Using MACE 0.3.16 with MACE-MPA-0, we calculated the density and volume per atom for 11 crystals that contain silicon. The table shows what came out.

| crystal | structure | density (g/cm³) | volume per atom (Å³) |
|---|---|---|---|
| Ta2NbSi3Ge3 | C2 | 9.138 | 15.28 |
| CoRu3Si2Ge2 | Pm | 8.381 | 13.96 |
| CeCoSi | P4/nmm | 6.879 | 18.28 |
| Si4Ge3Sn2Pb2C5 | Pm | 6.099 | 17.73 |
| Zr2Si3Sn2C3 | R3m | 5.225 | 17.17 |
| BaScSiGe | Amm2 | 4.318 | 27.21 |
| SiSn3S8 | Immm | 3.923 | 22.60 |
| Rb4SiO4 | P-1 | 3.831 | 20.90 |
| Si7Ge5 | Cm | 3.602 | 21.51 |
| MgCdSi2P4 | I-4 | 3.051 | 21.55 |
| Zr3SiGe2O12 | P2 | 2.989 | 19.72 |

As a rule of thumb for this table, the volume per atom is smaller in crystals whose density is higher. BaScSiGe and Zr3SiGe2O12 go against this. Although BaScSiGe has the higher density of the two, 4.318 g/cm³ against 2.989 g/cm³, its volume per atom is larger, 27.21 Å³ against 19.72 Å³.

Although BaScSiGe has the larger volume per atom, it is the denser of the two because its atoms are heavier on average, at 70.8 u against 35.5 u for Zr3SiGe2O12. Density is the mean atomic mass divided by the volume per atom, so the heavier atoms more than make up for the extra room. Of the crystals in the table, Ta2NbSi3Ge3 has the highest density, at 9.138 g/cm³, and Zr3SiGe2O12 has the lowest density, at 2.989 g/cm³.

It is worth keeping in mind that such calculations cannot tell us whether each of these crystals can be made, and a few exist only on paper.